### The outward shift of the neighbours, maximum shift of a host atom and defect formation energy of point defects in crystals that contain phosphorus

For 15 point defects in crystals that contain phosphorus, the table shows the outward shift of the neighbours, maximum shift of a host atom and defect formation energy. These were obtained from MACE-MPA-0 calculations in MACE.

```
crystal     crystal structure                                                      defect  mean outward shift of neighbours (Å)  max. shift of a host atom (Å)  defect formation energy (eV)
In4SbAs2P                  Pm        In vacancy (next to 3 As and 1 Sb), cell of 31 atoms                                 -0.65                           2.29                          1.74
In3As2P                  P3m1                                 P vacancy, cell of 23 atoms                                 -0.33                           0.73                          1.78
AlGa2In2P5                 Cm   P vacancy (next to 1 Al, 2 Ga and 1 In), cell of 29 atoms                                 -0.29                           0.79                          2.61
Al5InP6                  P3m1                   P vacancy (site 5 of 6), cell of 47 atoms                                 -0.27                           0.42                          3.60
AlIn2P3                  P3m1                  In vacancy (site 1 of 2), cell of 23 atoms                                 -0.24                           0.26                          2.99
AlIn4AsP4                 R3m            P-on-In antisite (site 4 of 4), cell of 30 atoms                                 -0.19                           0.22                          1.60
AlInP2                    R3m                  Al vacancy (site 3 of 4), cell of 47 atoms                                 -0.13                           0.40                          3.86
BaCd2P2                 P-3m1                                 P vacancy, cell of 29 atoms                                 -0.11                           0.33                          1.82
Ga5As3P2                I-4m2                  Ga vacancy (next to 4 P), cell of 29 atoms                                 -0.08                           0.12                          3.09
TaNb3P4                    Cm                  Nb vacancy (site 1 of 3), cell of 23 atoms                                 -0.05                           0.07                          3.07
In2AsP                    R3m  As-on-In antisite (next to 1 As and 3 P), cell of 32 atoms                                 -0.05                           0.11                          1.53
In4Sb3P                 P-43m                         In-on-Sb antisite, cell of 32 atoms                                 -0.03                           0.10                          0.85
LiP5                   Pna2_1                   P vacancy (site 5 of 5), cell of 23 atoms                                  0.02                           0.22                          0.52
GaInAsP                  Pmm2                          As-on-P antisite, cell of 32 atoms                                  0.08                           0.10                          0.04
B2AsP                   P-4m2                                As vacancy, cell of 31 atoms                                  0.32                           0.32                          3.16
```

The outward shift of the neighbours and the maximum shift of a host atom tend to move in opposite directions. Where the outward shift of the neighbours is larger, the maximum shift of a host atom is mostly smaller. The As vacancy in B2AsP and the Nb vacancy in TaNb3P4 go against this tendency. The outward shift of the neighbours of the As vacancy in B2AsP is larger, 0.32 Å against -0.05 Å. Yet its maximum shift of a host atom is larger, 0.32 Å against 0.07 Å. Of all crystals in the table, the In vacancy in In4SbAs2P has the largest maximum shift of a host atom, at 2.29 Å. The smallest maximum shift of a host atom belongs to the Nb vacancy in TaNb3P4, at 0.07 Å. Each defect is neutral. Its energy is given for atoms exchanged with the pure elements.